### Calculated elastic constant C12, elastic constant C11 and mean nearest-neighbour distance of crystals with the rock-salt structure

The calculations used PBEsol in VASP and cover 12 crystals with the rock-salt structure. For each, the table gives the elastic constant C12, elastic constant C11 and mean nearest-neighbour distance.

| crystal | C12 (GPa) | C11 (GPa) | mean nearest-neighbour distance (Å) |
|---|---|---|---|
| BN | 313.12 | 577 | 1.7418 |
| VSi | 55.75 | 341 | 2.4188 |
| ThS | 31.81 | 332 | 2.8279 |
| HfGe | 38.19 | 304 | 2.6827 |
| YP | 27.11 | 221 | 2.8016 |
| CoO | 147.88 | 210 | 2.0793 |
| LuTe | 15.90 | 194 | 2.9761 |
| HgO | 133.66 | 139 | 2.4237 |
| MgSe | 34.34 | 128 | 2.7237 |
| HgTe | 38.48 | 102 | 3.0040 |
| AgI | 33.54 | 74 | 2.9923 |
| RbCl | 5.39 | 39 | 3.2715 |

On the whole, the elastic constant C12 and the mean nearest-neighbour distance move in opposite directions, with a higher elastic constant C12 mostly matching a smaller mean nearest-neighbour distance. The tendency does not hold for HgTe and YP. Although HgTe has a higher elastic constant C12, 38.48 GPa compared with 27.11 GPa, its mean nearest-neighbour distance of 3.0040 Å is larger than the 2.8016 Å of YP. The largest mean nearest-neighbour distance in the table belongs to RbCl, at 3.2715 Å, and the smallest mean nearest-neighbour distance to BN, at 1.7418 Å.